Mean nearest-neighbour distance and surface energy of films with (0001) faces that contain oxygen

Each row is one of 9 films with (0001) faces that contain oxygen. The columns give the mean nearest-neighbour distance and surface energy. These are calculated values (PET-OMat-S, UPET 0.3.1).

```
crystal,crystal structure,film,mean nearest-neighbour distance (Å),surface energy (J/m²)
SiO2(0001),P3_121,9.1 Å,1.60,2.24
GeO2(0001),P3_121,5.7 Å,1.71,1.54
VAlO3(0001),R-3,4.5 Å,1.87,1.38
Ga2O3(0001),R-3c,6.7 Å,1.89,0.84
MnNiO3(0001),R-3,13.7 Å,1.93,0.90
LiNbO3(0001),R-3,9.4 Å,1.94,0.23
MgCuO3(0001),R-3,13.7 Å,1.94,0.73
Ti2O3(0001),R-3c,9.3 Å,1.95,1.23
ZnSnO3(0001),R-3,19.1 Å,2.03,0.35
```

Crystals with a larger mean nearest-neighbour distance tend to have a lower surface energy. Compare Ti2O3(0001) (mean nearest-neighbour distance 1.95 Å, surface energy 1.23 J/m²) with Ga2O3(0001) (mean nearest-neighbour distance 1.89 Å, surface energy 0.84 J/m²). Ti2O3(0001) has the larger mean nearest-neighbour distance, yet the higher surface energy. The surface energy is highest for SiO2(0001) (2.24 J/m²) and lowest for LiNbO3(0001) (0.23 J/m²). Similar mean nearest-neighbour distance does not mean similar surface energy. LiNbO3(0001) has 1.94 Å and Ti2O3(0001) has 1.95 Å. But the surface energy is 0.23 J/m² for LiNbO3(0001) and 1.23 J/m² for Ti2O3(0001).